Calculated band gap and density for crystals of the WC type that contain oxygen

Below are band gap and density for 6 crystals of the WC type that contain oxygen. All numbers come from PBE calculations run in the unnamed code.

| crystal | band gap (eV) | density (g/cm³) |
|---|---|---|
| CaO | 3.3 | 3.29 |
| MgO | 3.0 | 3.34 |
| SrO | 2.8 | 4.96 |
| IrO | 0.0 | 15.40 |
| SnO | 0.0 | 5.90 |
| InO | 0.0 | 7.24 |

In general, the density falls as the band gap rises, with a few departures. No steady trend in band gap appears down the group in MgO 3.0 eV, CaO 3.3 eV, SrO 2.8 eV.